Density, mean nearest-neighbour distance and effective hole mass for crystals that contain oxygen

The table lists 13 crystals that contain oxygen with their density, mean nearest-neighbour distance and effective hole mass. All values were calculated with LDA in CP2K.

```
crystal	structure	density (g/cm³)	mean nearest-neighbour distance (Å)	hole mass (mₑ)
Na8Se3O	Pm-3m	2.8	2.63	1.17
MgO	rock salt	3.6	2.10	0.87
ScAlO3	P6_3/mmc	3.7	1.98	0.83
Na4PbO3	Cc	4.5	2.18	3.70
MgZn2CdO4	P1	5.2	1.96	0.54
LaYScAlO6	R3	5.5	2.00	1.80
Y2O3	P2_1/m	5.8	2.22	1.16
ZnO	zinc blende	5.9	1.95	0.36
AlGa3O6	R3	6.0	1.90	1.42
KYSn2O6	Amm2	6.0	2.10	1.55
Cd2Ag2AsPO8	Amm2	6.4	1.80	2.16
YGa2InO6	R3	6.4	2.03	1.79
PbZrO3	P4mm	8.2	2.11	0.53
```

In this table, the density does not follow the effective hole mass in any clear way.